The table below lists the minimum direct gap and mean nearest-neighbour distance of 13 crystals that contain gallium, calculated with PBE+D3(BJ) in SIESTA.

| crystal | minimum direct gap (eV) | mean nearest-neighbour distance (Å) |
|---|---|---|
| Ga3InTe4 (P3m1) | 0.2 | 2.638 |
| Ga3In3Se4S2 (Cm) | 0.6 | 2.525 |
| Ga4Te2SeS (P3m1) | 0.4 | 2.509 |
| Ga2SbP (P-4m2) | 0.2 | 2.478 |
| GaAs (zinc blende) | 0.4 | 2.478 |
| GaInAsP (Pmm2) | 0.3 | 2.470 |
| GaAlAs2 (Pmn2_1) | 1.2 | 2.469 |
| Ga5InAs5P (Cm) | 0.3 | 2.458 |
| AgGaS2 (R3m) | 0.9 | 2.442 |
| Ga2AsP (P-4m2) | 1.1 | 2.407 |
| LiGaCl4 (C2/m) | 3.1 | 2.405 |
| AlGa3In2P6 (P3m1) | 0.9 | 2.402 |
| GaAlN2 (R3m) | 2.7 | 1.909 |

Among these crystals, GaAlN2 has the smallest mean nearest-neighbour distance (1.909 Å) and Ga3InTe4 the largest (2.638 Å). Where the minimum direct gap is larger, the mean nearest-neighbour distance is usually smaller. GaInAsP and Ga3In3Se4S2 break the rule: Ga3In3Se4S2 has a larger minimum direct gap (0.6 eV against 0.3 eV) and still a larger mean nearest-neighbour distance (2.525 Å against 2.470 Å).